Calculated Poisson's ratio and volume per atom of crystals of space group I-4m2

This entry records calculated Poisson's ratio and volume per atom for 13 crystals of space group I-4m2. All values were obtained with PET-OMat-S as implemented in UPET.

| crystal | Poisson's ratio | volume per atom (Å³) |
|---|---|---|
| TaFeO4 | 0.3664 | 12.805 |
| NbAl2Ir | 0.3584 | 15.533 |
| TiAgRu2 | 0.3566 | 14.983 |
| NbSi2C3 | 0.3508 | 11.787 |
| Mg5Se3S2 | 0.3478 | 25.356 |
| CdHg4S5 | 0.3424 | 26.806 |
| GdCoAgB2 | 0.3035 | 13.019 |
| Zn5Se2S3 | 0.2915 | 21.521 |
| In5As4N | 0.2899 | 26.354 |
| AlIn2As3 | 0.2709 | 27.426 |
| Al2TlP3 | 0.2704 | 23.019 |
| Be4CdSe5 | 0.2527 | 19.477 |
| Li2CoCuO4 | 0.2339 | 8.642 |

The highest Poisson's ratio in the table belongs to TaFeO4, at 0.3664. The lowest belongs to Li2CoCuO4, at 0.2339. Within this set, the volume per atom shows no evident dependence on the Poisson's ratio. Although the Poisson's ratio is almost identical for NbSi2C3 and Mg5Se3S2, at 0.3508 and 0.3478, their volume per atom differs markedly: 11.787 Å³ against 25.356 Å³.